Calculated outward shift of the neighbours, defect formation energy and maximum shift of a host atom of point defects in crystals that contain ruthenium

Here we look at 9 point defects in crystals that contain ruthenium. For each of them the table gives the outward shift of the neighbours, defect formation energy and maximum shift of a host atom, calculated with PBEsol in VASP 6.6.1.

| crystal | crystal structure | defect | mean outward shift of neighbours (Å) | defect formation energy (eV) | max. shift of a host atom (Å) |
|---|---|---|---|---|---|
| IrRuW2O8 | Cmm2 | O vacancy (site 1 of 4), cell of 23 atoms | -0.3 | 3.686 | 0.456 |
| IrRuO4 | Cmmm | O vacancy (next to 2 Ir and 1 Ru), −1.5% biaxial strain in the (100) plane, cell of 23 atoms | -0.1 | 3.536 | 0.160 |
| Ru | hcp | Ru vacancy, cell of 35 atoms | 0.0 | 3.061 | 0.026 |
| Pt5Ru3 | C2/m | Ru vacancy (next to 4 Pt and 8 Ru), cell of 23 atoms | 0.0 | 2.159 | 0.097 |
| RuBiO3 | R3c | Ru-on-Bi antisite, cell of 30 atoms | -0.2 | 2.119 | 0.408 |
| Ta2NbRu3 | P4/mmm | Ta vacancy, cell of 23 atoms | 0.0 | 1.967 | 0.119 |
| Al2CoRu | Heusler | Ru vacancy, cell of 31 atoms | 0.0 | 1.553 | 0.049 |
| Ru4Si3Ge | R3 | Ru vacancy (next to 2 Ge, 6 Ru and 5 Si), cell of 31 atoms | -0.1 | 1.347 | 0.217 |
| RuMoN2 | P6_3/mmc | N vacancy, cell of 31 atoms | 0.0 | 0.148 | 0.130 |

Of all the crystals listed, the O vacancy in IrRuW2O8 has the largest maximum shift of a host atom, at 0.456 Å. The smallest maximum shift of a host atom belongs to the Ru vacancy in Ru, at 0.026 Å. If we compare the maximum shift of a host atom with the outward shift of the neighbours, we see a general tendency for a larger maximum shift of a host atom to come with a smaller outward shift of the neighbours. On average, the maximum shift of a host atom is 0.341 Å for the 3 crystals that contain oxygen and 0.106 Å for the rest. The defect energies are for neutral defects, with atoms taken from or returned to the pure elements.